# Calculated formation energy and volume per atom of crystals of space group Pm that contain germanium

The table below lists the formation energy and volume per atom of 10 crystals of space group Pm that contain germanium, calculated with PBEsol in VASP.

```
crystal      formation energy (eV/atom)  volume per atom (Å³)
Co3NiSi3Ge                      -0.5357                  11.8
Co2Ir2Si3Ge                     -0.6004                  12.8
Ni3PdSi3Ge                      -0.5260                  12.9
Ni2Pd4Ge2Sn                     -0.4779                  14.4
Si3GeSnC3                        0.4351                  15.0
Zr2Ni2Si3Ge                     -0.4822                  15.0
Pd4SiGe3                        -0.5303                  15.5
GeSnS2                          -0.3850                  21.2
GeSnSe2                         -0.3235                  24.8
GeSnTe2                         -0.1798                  28.7
```

On the whole, the volume per atom follows the formation energy, with a higher formation energy usually accompanied by a larger volume per atom. For Ni2Pd4Ge2Sn and Pd4SiGe3, the tendency is reversed. Although Ni2Pd4Ge2Sn has the higher formation energy (-0.4779 eV/atom against -0.5303 eV/atom), its volume per atom of 14.4 Å³ is smaller than that of Pd4SiGe3, 15.5 Å³. Taking only the 5 crystals that contain tin, the mean formation energy comes to -0.1862 eV/atom. The remaining crystals give -0.5349 eV/atom.